## Crystals of space group P2/m: density, formation energy, maximum atomic spin moment and mean nearest-neighbour distance

The following table gives density, formation energy, maximum atomic spin moment and mean nearest-neighbour distance for 10 crystals of space group P2/m. The values were obtained from r2SCAN calculations performed with the unnamed plane-wave code.

| crystal | density (g/cm³) | formation energy (eV/atom) | max. spin moment of an atom (μB) | mean nearest-neighbour distance (Å) |
|---|---|---|---|---|
| NaCr2S4 | 3.1 | -1.07 | 2.6 | 2.453 |
| MnRhP4 | 5.7 | -0.55 | 0.6 | 2.263 |
| Ti3TaO8 | 5.8 | -3.24 | 0.3 | 1.950 |
| NbMo3O8 | 6.1 | -2.22 | 1.3 | 1.999 |
| HfTiMo2O8 | 6.6 | -2.72 | 1.0 | 2.001 |
| TiCrMo2N4 | 7.5 | -0.81 | 2.4 | 2.092 |
| MnFe2Co2Ni7 | 8.8 | -0.13 | 3.4 | 2.462 |
| Fe3Co2Ni7 | 8.9 | -0.12 | 3.1 | 2.467 |
| Hf2TiCrN4 | 10.2 | -1.58 | 2.1 | 2.164 |
| In4Co7Au | 10.3 | 0.20 | 2.2 | 2.584 |

The largest mean nearest-neighbour distance in the table belongs to In4Co7Au (2.584 Å). The smallest belongs to Ti3TaO8 (1.950 Å). In general, the formation energy is higher where the mean nearest-neighbour distance is larger, although the trend is not strict. The tendency does not hold for NaCr2S4 compared with MnRhP4. Although the mean nearest-neighbour distance of NaCr2S4 is larger, 2.453 Å as opposed to 2.263 Å, its formation energy of -1.07 eV/atom is lower than the -0.55 eV/atom of MnRhP4.